This table gives calculated values of the band gap, surface energy and ionisation energy for 12 films with (11-20) faces that contain sulfur, obtained with PBEsol in the unnamed code.

```
crystal	crystal structure	film	band gap (eV)	surface energy (J/m²)	ionisation energy (eV)
ZnBeS2(11-20)	R3m	7.2 Å	3.04	0.520	6.307
MgCdSeS(11-20)	P3m1	12.5 Å	2.10	0.423	6.225
Zn2CdHgS4(11-20)	P3m1	3.9 Å	2.39	0.285	6.136
Zn3Hg2SeS4(11-20)	R3m	5.9 Å	1.72	0.342	5.915
Mg2TeS(11-20)	P3m1	6.4 Å	2.58	0.396	5.724
ZnHgSeS(11-20)	R3m	8.1 Å	1.20	0.300	5.698
Mg4Se3S(11-20)	P-6m2	8.9 Å	2.29	0.453	5.518
Hg2SeS(11-20)	P3m1	10.6 Å	0.56	0.191	5.476
In2CS(11-20)	P3m1	3.8 Å	1.10	0.699	5.172
InCdSbS(11-20)	R3m	8.8 Å	1.16	0.295	5.125
Ge3TeSeS(11-20)	P3m1	5.9 Å	0.54	0.418	4.810
ScInS2(11-20)	P6_3/mmc	7.3 Å	1.27	0.642	4.526
```

The ionisation energy is highest for ZnBeS2(11-20) (6.307 eV) and lowest for ScInS2(11-20) (4.526 eV). In most of the table, where the band gap is larger, the ionisation energy is higher as well. The tendency does not hold for ScInS2(11-20) and Hg2SeS(11-20). The band gap of ScInS2(11-20), 1.27 eV, is larger than that of Hg2SeS(11-20), 0.56 eV, but its ionisation energy, 4.526 eV, is lower than the 5.476 eV of Hg2SeS(11-20). Averaged over the 3 crystals that contain indium, the ionisation energy is 4.941 eV, compared with 5.757 eV for the rest.